# Density, formation energy and volume per atom for crystals that contain silicon

The table below lists the density, formation energy and volume per atom of 7 crystals that contain silicon, calculated with PBEsol in Quantum ESPRESSO. Note that the mean atomic mass column comes from the chemical formula, not from the calculations.

```json
[
  {"crystal": "Si2SnCO8 (Pmmm)", "density (g/cm³)": 4.9, "formation energy (eV/atom)": -1.36, "mean atomic mass (u)": 26.2, "volume per atom (Å³)": 8.9},
  {"crystal": "Si5GeN8 (Pm)", "density (g/cm³)": 3.6, "formation energy (eV/atom)": -1.07, "mean atomic mass (u)": 23.2, "volume per atom (Å³)": 10.8},
  {"crystal": "SiGe5N8 (I-4)", "density (g/cm³)": 5.4, "formation energy (eV/atom)": -0.31, "mean atomic mass (u)": 35.9, "volume per atom (Å³)": 11.0},
  {"crystal": "NiPtSi (P6_3/mmc)", "density (g/cm³)": 12.6, "formation energy (eV/atom)": -0.52, "mean atomic mass (u)": 94.0, "volume per atom (Å³)": 12.4},
  {"crystal": "Fe3Ir6Si2Ge (P-3m1)", "density (g/cm³)": 15.3, "formation energy (eV/atom)": -0.18, "mean atomic mass (u)": 120.8, "volume per atom (Å³)": 13.1},
  {"crystal": "Hf2Ni2Si3Ge (Pm)", "density (g/cm³)": 8.8, "formation energy (eV/atom)": -0.44, "mean atomic mass (u)": 78.9, "volume per atom (Å³)": 14.9},
  {"crystal": "ZnSiS3 (Cc)", "density (g/cm³)": 3.1, "formation energy (eV/atom)": -0.68, "mean atomic mass (u)": 37.9, "volume per atom (Å³)": 20.3}
]
```

At the upper end of the density values is Fe3Ir6Si2Ge with 15.3 g/cm³. At the lower end is ZnSiS3 with 3.1 g/cm³. The mean atomic mass and the density broadly rise together. Crystals with a higher mean atomic mass mostly also have a higher density. One departure from the trend: ZnSiS3 has a higher mean atomic mass than Si2SnCO8 (37.9 u versus 26.2 u), while its density is lower (3.1 g/cm³ versus 4.9 g/cm³). The lower density of ZnSiS3 follows entirely from the space its atoms occupy. Its volume per atom is 20.3 Å³, against 8.9 Å³ for Si2SnCO8, and this more than compensates for the higher mean atomic mass, density being mean atomic mass divided by volume per atom.